### Crystals of space group P3m1: computed Debye temperature and basal-plane lattice thermal conductivity at 300 K

For 13 crystals of space group P3m1 we compute the Debye temperature and basal-plane lattice thermal conductivity at 300 K with PBEsol in the unnamed code. The table gives the values. We do not establish here that all of these crystals can be made. Some of them exist only on paper.

| crystal | elastic Debye temperature (K) | basal-plane lattice thermal conductivity at 300 K (W/(m K)) |
|---|---|---|
| Cd3HgTe2Se2 | 157 | 1.69 |
| Cd5HgTe4Se2 | 156 | 1.97 |
| Zn3Hg3Se2S4 | 213 | 2.14 |
| BeCd5Te4Se2 | 177 | 3.44 |
| Mg2Zn2TeS3 | 275 | 5.91 |
| In6SbAs4P | 230 | 11.14 |
| Ga5InSb6 | 238 | 12.50 |
| AlGa2InSb4 | 231 | 12.95 |
| In6SbP5 | 261 | 13.45 |
| Al2In4As5P | 278 | 16.17 |
| AlIn5As3P3 | 283 | 22.03 |
| AlGa5As2P4 | 395 | 28.64 |
| Si11Ge | 584 | 69.60 |

The table shows a tendency for the Debye temperature to increase with the basal-plane lattice thermal conductivity at 300 K. A comparison of AlGa2InSb4 and Mg2Zn2TeS3 runs against this tendency. AlGa2InSb4 has the higher basal-plane lattice thermal conductivity at 300 K of the two (12.95 W/(m K) against 5.91 W/(m K)), while its Debye temperature (231 K) is lower than that of Mg2Zn2TeS3 (275 K). The 3 crystals that contain cadmium have a mean Debye temperature of 163 K, and the others have one of 299 K. Si11Ge has the highest Debye temperature in the table (584 K), and Cd5HgTe4Se2 has the lowest Debye temperature (156 K).